For 16 point defects in crystals that contain selenium, we calculated the maximum gap near the Fermi level, outward shift of the neighbours and maximum shift of a host atom with r2SCAN, using the unnamed code. The results are collected in the table that follows.

```
crystal,crystal structure,defect,max. gap near the Fermi level (eV),mean outward shift of neighbours (Å),max. shift of a host atom (Å)
Ag2HgSiTe2Se2,C2,"Se-on-Si antisite, cell of 32 atoms",0.528,0.2,0.485
ZnAlInSe4,I-4,"In-on-Al antisite, cell of 35 atoms",1.974,0.2,0.187
Cd2TeSe,P-4m2,"Se vacancy, cell of 31 atoms",1.362,0.0,0.768
Cd4HgTe4Se,Imm2,"Hg-on-Cd antisite (next to 4 Te), cell of 30 atoms",0.523,0.0,0.021
Th2SeN2,I4/mmm,"Se vacancy, cell of 24 atoms",1.454,0.0,0.059
MgZn6Te2Se5,R3m,"Se vacancy (site 1 of 5), cell of 41 atoms",0.814,0.0,0.898
Mg4Hg2Te3Se3,P3m1,"Mg-on-Hg antisite (next to 4 Te), cell of 48 atoms",0.231,0.0,0.052
Zn4SeS3,P3m1,"Zn vacancy (site 2 of 4), cell of 31 atoms",2.368,-0.1,0.164
ZnSe,R3m,"Zn vacancy (site 2 of 4), cell of 31 atoms",1.867,-0.1,0.144
MgCdSeS,Pmm2,"Mg-on-Cd antisite, cell of 32 atoms",2.275,-0.1,0.079
InAgGeSe4,I-4,"Ag vacancy, cell of 34 atoms",1.449,-0.2,0.173
MgZn4Te2Se3,Cm,"Zn-on-Te antisite (next to 4 Zn), cell of 30 atoms",0.835,-0.2,0.819
MgZnSeS,P3m1,"Se vacancy (next to 1 Mg and 3 Zn), cell of 47 atoms",1.608,-0.2,0.821
Cd5HgSe5S,R3,"Se vacancy (site 3 of 3), cell of 23 atoms",0.898,-0.3,1.357
Ge2Se3S,C2,"Se vacancy (site 2 of 2), cell of 47 atoms",1.494,-0.4,0.594
Cd6TeSe5,P3m1,"Se vacancy (site 2 of 5), cell of 35 atoms",0.488,-0.4,0.975
```

The maximum gap near the Fermi level does not appear to follow the maximum shift of a host atom in any clear way for this set of crystals. No crystal here exceeds the Zn vacancy in Zn4SeS3 in maximum gap near the Fermi level, which reaches 2.368 eV, and none falls below the Mg-on-Hg antisite in Mg4Hg2Te3Se3, at 0.231 eV. The 7 crystals that contain tellurium have a mean maximum gap near the Fermi level of 0.683 eV, while the rest average 1.710 eV.